**Volume per atom, density and density of states near the Fermi level of crystals that contain tungsten**

The following table brings together 13 crystals that contain tungsten, with volume per atom, density and density of states near the Fermi level for each, as calculated with PBEsol in the program GPAW 26.7.0.

```
crystal     structure  volume per atom (Å³)  density (g/cm³)  DOS within 0.2 eV of the Fermi level (states/eV per atom)
Ag3W       Cu3Au type                 16.51           12.757                                                      2.112
NbW            P4/nmm                 16.47           13.948                                                      0.633
Ti2W3            C2/m                 15.69           13.700                                                      1.087
WMo              C2/m                 15.51           14.978                                                      0.541
TiAl2W           Pmmm                 15.32            7.743                                                      0.521
HfTaWC          P-6m2                 15.00           15.365                                                      0.868
CoNiW2Si2        R-3m                 14.62           10.249                                                      0.508
NbW2Si6          Fmmm                 13.74            8.448                                                      0.273
TaCr2WP4         Amm2                 13.49            9.121                                                      0.444
IrWO5            Amm2                 12.90            8.385                                                      0.242
WMoO4            Cmmm                 10.87            8.754                                                      0.287
WN                 Cm                 10.75           15.280                                                      0.132
ZrTiWN3          P3m1                 10.28            9.823                                                      0.448
```

At one end of the range stands Ag3W, whose volume per atom of 16.51 Å³ is the largest here. At the other end is ZrTiWN3, with 10.28 Å³. Broadly speaking, a higher density of states near the Fermi level goes hand in hand with a larger volume per atom in this table. ZrTiWN3 and NbW2Si6 go against the tendency: ZrTiWN3 has the higher density of states near the Fermi level of the two (0.448 states/eV per atom against 0.273 states/eV per atom), while its volume per atom is smaller (10.28 Å³ against 13.74 Å³).